The formation energy, band gap and effective electron mass given here for 9 crystals that contain sulfur are computed values. They come from LDA calculations carried out with CP2K.

```
crystal	structure	formation energy (eV/atom)	band gap (eV)	electron mass (mₑ)
Cd4TeS3	Pmm2	-0.572	0.296	0.1
Zn2Sn2SeS3	P3m1	-0.501	0.381	0.4
Zn3Hg2SeS4	Imm2	-0.620	0.417	0.1
TiSiS4	P-4m2	-0.938	0.538	1.1
Ga2CdS4	spinel	-0.722	1.321	0.1
GeSeS	Pc	-0.310	1.455	0.5
Mg6Te2SeS3	Pmm2	-1.149	1.721	0.2
CaMgAlAgS4	I-4	-1.288	2.051	0.2
Na4SeSO8	F222	-1.759	3.637	0.7
```

In this table, the formation energy mostly falls as the band gap rises. A few crystals may depart from this. Compare GeSeS with Zn3Hg2SeS4. The band gap is 1.455 eV for GeSeS and 0.417 eV for Zn3Hg2SeS4. The formation energy, however, is −0.310 eV/atom for GeSeS and −0.620 eV/atom for Zn3Hg2SeS4, so that of GeSeS is higher.